The table lists the mean nearest-neighbour distance and formation energy of 8 crystals of space group P4/mmm, calculated with r2SCAN in the unnamed plane-wave code. The mean atomic mass is not a result of the calculations but follows from the formula.

```
crystal     mean nearest-neighbour distance (Å)  mean atomic mass (u)  formation energy (eV/atom)
MgHfAl2O6                                 1.948                    35                       -2.91
Ca2Ti2O5                                  2.092                    28                       -3.15
Ba3ZrPb2O9                                2.294                    71                       -2.47
Li4Cd2CS2                                 2.309                    37                       -0.35
Mg6Zn2GaN                                 2.407                    36                        0.07
Ni5Si3Ge2                                 2.429                    52                       -0.15
Al5Mo3                                    2.689                    53                       -0.16
Zn2In2Se3S                                2.765                    79                       -0.53
```

The mean nearest-neighbour distance peaks at 2.765 Å for Zn2In2Se3S and bottoms out at 1.948 Å for MgHfAl2O6. In most pairs of crystals, the one with the larger mean nearest-neighbour distance also has the higher mean atomic mass. Mg6Zn2GaN breaks the pattern relative to Ba3ZrPb2O9. Its mean nearest-neighbour distance is larger (2.407 Å against 2.294 Å), and still its mean atomic mass is lower (36 u against 71 u). Ba3ZrPb2O9 and Li4Cd2CS2 match closely in mean nearest-neighbour distance, 2.294 Å against 2.309 Å, but not in mean atomic mass, 71 u against 37 u.